Films that contain niobium and their calculated mean nearest-neighbour distance and work function

The mean nearest-neighbour distance and work function of 20 films that contain niobium were calculated with PBEsol, using GPAW, and are collected in the table.

```
crystal,crystal structure,film,mean nearest-neighbour distance (Å),work function (eV)
Nb2GaRh(110),Pmmm,6.9 Å,2.68,4.757
NbS2(101),rutile,8.7 Å,2.35,5.323
TiNbC2(11-20),R-3m,4.6 Å,2.13,3.948
Ta3Nb3Si2C4(10-10),–,"8 Å, Si at the surface",2.25,4.995
TiNbSi4(110),F222,4.1 Å,2.48,4.195
NbMo(100),P2/m,9.3 Å,2.61,3.811
Nb2AsP(010),Pc,4.8 Å,2.51,4.770
TiNbGe2(010),Cmmm,7.0 Å,2.61,4.045
Ti2Nb5Mn3(010),–,"11 Å, Ti at the surface",2.56,4.731
NbMoB4(11-20),P6/mmm,7.7 Å,1.96,4.987
NbCr2B3(001),–,"9 Å, Nb at the surface",1.95,3.818
NbAs2(100),C2/m,8.1 Å,2.61,4.623
NbP(110),I4_1md,3.5 Å,2.44,4.338
Nb2Al(11-20),P6_3/mmc,7.0 Å,2.70,4.579
Nb2GeS(010),Imm2,6.9 Å,2.51,4.509
NbB2(11-20),–,"9 Å, Nb at the surface",1.97,4.745
NbAs(100),I4_1md,6.9 Å,2.54,4.627
NbInSi2(11-20),R3m,5.2 Å,2.52,4.196
Nb9Au2Sn(111),–,"7 Å, Au at the surface",2.85,4.669
NbW3(010),Cmmm,6.8 Å,2.70,4.830
```

Nb9Au2Sn(111) has the largest mean nearest-neighbour distance in the table (2.85 Å), and NbCr2B3(001) the smallest mean nearest-neighbour distance (1.95 Å). The work function shows no systematic dependence on the mean nearest-neighbour distance among these crystals. With almost equal mean nearest-neighbour distance, 1.95 Å for NbCr2B3(001) and 1.97 Å for NbB2(11-20), the two crystals still differ markedly in work function, at 3.818 eV and 4.745 eV.